This report covers 10 crystals that contain scandium. For each of them I calculated the band gap and elastic constant C12 with PBE in VASP, and the table gives the values.

| crystal | structure | band gap (eV) | C12 (GPa) |
|---|---|---|---|
| Sc2PBrCl2 | P4/mmm | 0.000 | 22.56 |
| Sc2PCl3 | P4/mmm | 0.000 | 25.57 |
| Sc2InCuO4 | P-6m2 | 0.000 | 61.23 |
| ScAg2Au | Heusler | 0.000 | 104.31 |
| YSc2GaN4 | P4/mmm | 0.298 | 52.75 |
| ScAlN2 | P4/mmm | 0.726 | 50.79 |
| ScAlCu2O4 | P-3m1 | 1.772 | 74.91 |
| Sc2AlN3 | I-4m2 | 2.091 | 66.12 |
| Sc2Ti2O7 | Fd-3m | 2.322 | 104.71 |
| ScAl5N6 | R3 | 3.845 | 137.31 |

I see a general tendency for a larger band gap to go with a higher elastic constant C12. The trend fails for ScAlN2 and ScAg2Au. ScAlN2 leads in band gap, 0.726 eV to 0.000 eV, and yet its elastic constant C12 of 50.79 GPa is lower than the 104.31 GPa of ScAg2Au. The 4 crystals that contain aluminium have a mean band gap of 2.109 eV, while the others average 0.437 eV.